The table lists the lattice parameter a and band gap of 6 crystals of space group C222 that contain lead, calculated with PBE in VASP 6.6.1.

| crystal | a (Å) | band gap (eV) |
|---|---|---|
| ZrPb2O6 | 6.33 | 1.51 |
| GePb2O6 | 5.97 | 0.66 |
| ZnCd3PbTe4Se | 6.65 | 0.26 |
| Si4Ge6SnPb | 5.80 | 0.00 |
| Si2Ge3Pb | 5.84 | 0.00 |
| AuPdPb8 | 6.88 | 0.00 |

The lattice parameter a is largest for AuPdPb8 (6.88 Å) and smallest for Si4Ge6SnPb (5.80 Å). A clear trend of the lattice parameter a with the band gap is not found for these crystals. Averaged over the 3 crystals that contain germanium, the lattice parameter a is 5.87 Å, compared with 6.62 Å for the remaining crystals.